Calculated surface energy and mean nearest-neighbour distance for films that contain indium

The table listed the surface energy and mean nearest-neighbour distance of 11 films that contain indium, calculated with MACE-MPA-0+D3(BJ) in MACE.

```
crystal,crystal structure,film,surface energy (J/m²),mean nearest-neighbour distance (Å)
InN(11-20),wurtzite,7.2 Å,1.60,2.128
InSb(110),zinc blende,11.7 Å,0.60,2.817
In3Ru(100),P4_2/mnm,7.0 Å,1.50,2.689
GaInTeS(100),Pmn2_1,8.2 Å,0.23,2.623
Sc2GaInO6(10-10),P-3m1,8.7 Å,1.14,2.039
In3AsP2(11-20),P3m1,8.3 Å,0.71,2.544
GaIn2AsP2(010),Imm2,6.1 Å,0.85,2.455
Al3GaIn2N6(10-10),P31m,4.9 Å,2.00,1.896
GaInN2(010),Pmc2_1,11.7 Å,1.67,1.992
MgAlInO4(11-20),R3m,8.2 Å,1.42,1.922
InCuSeS(010),Cc,12.2 Å,0.61,2.356
```

The largest mean nearest-neighbour distance was calculated for InSb(110), at 2.817 Å, and the smallest mean nearest-neighbour distance for Al3GaIn2N6(10-10), at 1.896 Å. A larger mean nearest-neighbour distance mostly went together with a lower surface energy. The tendency did not hold for In3Ru(100) and InCuSeS(010). With a larger mean nearest-neighbour distance (2.689 Å against 2.356 Å), In3Ru(100) nevertheless had the higher surface energy of the two (1.50 J/m² against 0.61 J/m²). Another exception was found for InN(11-20) and MgAlInO4(11-20). Although InN(11-20) had the larger mean nearest-neighbour distance, at 2.128 Å compared with 1.922 Å for MgAlInO4(11-20), its surface energy (1.60 J/m²) was higher than that of MgAlInO4(11-20) (1.42 J/m²).